Crystals that contain sodium: mean nearest-neighbour distance, transverse speed of sound, longitudinal speed of sound and maximum zone-centre phonon frequency without LO shift

This screening covers 11 crystals that contain sodium. For each crystal, the mean nearest-neighbour distance, transverse speed of sound, longitudinal speed of sound and maximum zone-centre phonon frequency without LO shift were computed at the MACE-MPA-0 level using MACE.

```
crystal	mean nearest-neighbour distance (Å)	transverse speed of sound (km/s)	longitudinal speed of sound (km/s)	max. phonon at Γ, no LO shift (cm⁻¹)
Na3Cu5O4 (Cm)	1.97	1.69	4.2	629
NaLiTa2O6 (R32)	2.04	3.51	6.0	919
Na4RhO4 (I4/m)	2.10	2.40	4.4	600
NaLaTi2O6 (Fm-3m)	2.11	4.56	8.1	855
NaHf2BiO6 (R3)	2.12	2.88	5.1	756
NaTe2O6 (Fd-3m)	2.13	3.40	5.9	516
NaLaSn2O6 (Pmm2)	2.16	3.44	6.3	725
NaBiO3 (R3c)	2.16	2.54	4.6	648
NaLuO2 (I4_1/amd)	2.24	2.99	5.1	428
KNa2PS4 (I-42m)	2.41	2.18	4.2	498
Na2AgI3 (P-3m1)	3.18	1.30	2.6	184
```

Of all crystals listed, NaLaTi2O6 has the highest transverse speed of sound (4.56 km/s). Na2AgI3 has the lowest transverse speed of sound (1.30 km/s). In this table, longitudinal speed of sound and transverse speed of sound mostly rise together. A few crystals may depart from this. NaLaSn2O6 and NaLiTa2O6 run against this trend. NaLaSn2O6 has the higher longitudinal speed of sound (6.3 km/s against 6.0 km/s). Yet its transverse speed of sound is lower, at 3.44 km/s against 3.51 km/s.